Single layers: effective electron mass and effective hole mass

Here we collect 6 single layers. For each, the effective electron mass and effective hole mass were calculated with PBE, using GPAW 26.7.0 with local orbitals.

```json
[
  {"crystal": "Sb2Te3", "electron mass (mₑ)": 0.111, "hole mass (mₑ)": 0.962},
  {"crystal": "GeSb2Te3Se", "electron mass (mₑ)": 0.109, "hole mass (mₑ)": 0.783},
  {"crystal": "Sb2Se3", "electron mass (mₑ)": 0.140, "hole mass (mₑ)": 0.607},
  {"crystal": "Sb2S3", "electron mass (mₑ)": 0.242, "hole mass (mₑ)": 0.471},
  {"crystal": "ZrSn3S8", "electron mass (mₑ)": 0.363, "hole mass (mₑ)": 0.367},
  {"crystal": "Cd2AsI", "electron mass (mₑ)": 0.044, "hole mass (mₑ)": 0.061}
]
```

The effective hole mass does not follow the effective electron mass in any clear way across this table. Sb2Te3 has the largest effective hole mass of the table, 0.962 mₑ. At the other end is Cd2AsI, with 0.061 mₑ.